**Band gaps in a set of crystals of space group P6_3/mmc**

I calculated the band gaps of 10 crystals of space group P6_3/mmc with rSCAN in Quantum ESPRESSO 7.5 and list the results in the table below. Before these calculations, I relaxed the crystal structures with a different method, r2SCAN. The mean atomic mass is taken from the formula of each crystal and does not come from the computations.

| crystal | band gap (eV) | mean atomic mass (u) |
|---|---|---|
| TiMn2 | 0.00 | 52.58 |
| NbS | 0.00 | 62.48 |
| Li3N | 1.76 | 8.71 |
| CrN | 0.00 | 33.00 |
| CaH2 | 1.07 | 14.03 |
| Li3P | 1.04 | 12.95 |
| MoP2 | 0.00 | 52.63 |
| Si | 0.55 | 28.09 |
| CaCN2 | 3.88 | 20.03 |
| La | 0.00 | 138.91 |

Averaged over the 3 crystals that contain nitrogen, the band gap is 1.88 eV. The remaining crystals average 0.38 eV. I observe a tendency for the band gap to decrease as the mean atomic mass increases, with some exceptions. An exception is found for CaCN2 and Li3P: the mean atomic mass of CaCN2 is higher (20.03 u against 12.95 u), yet its band gap is larger (3.88 eV against 1.04 eV).